Listed are 7 crystals that contain calcium with their band gap, Poisson's ratio and elastic constant C44, all computed at the PBEsol level in the unnamed code.

```
crystal            band gap (eV)  Poisson's ratio  C44 (GPa)
CaCu2S2 (I4/mmm)            0.94           0.4123       1.64
Ca3La3CdPb (R-3m)           0.00           0.2591      19.60
CaCu2 (I4/mmm)              0.00           0.3105      29.35
SrCa2As2 (P-3m1)            1.44           0.2675      32.46
CaRh2O6 (P-31m)             0.00           0.3158      43.47
Ca6SiSnN2 (Fm-3m)           0.00           0.2292      45.33
Ca6PbBiN2 (Fm-3m)           0.00           0.1977      45.99
```

The Poisson's ratio is highest for CaCu2S2 and lowest for Ca6PbBiN2, at 0.4123 and 0.1977. A higher elastic constant C44 tends to go with a lower Poisson's ratio. The tendency fails for CaRh2O6 compared with Ca3La3CdPb: elastic constant C44 43.47 GPa against 19.60 GPa, yet Poisson's ratio 0.3158 against 0.2591, so its Poisson's ratio is higher despite its higher elastic constant C44. Measured band gaps are usually larger than those calculated with PBEsol. Not all of these crystals need be makeable. Calculations of this kind do not decide that, and some exist only on paper.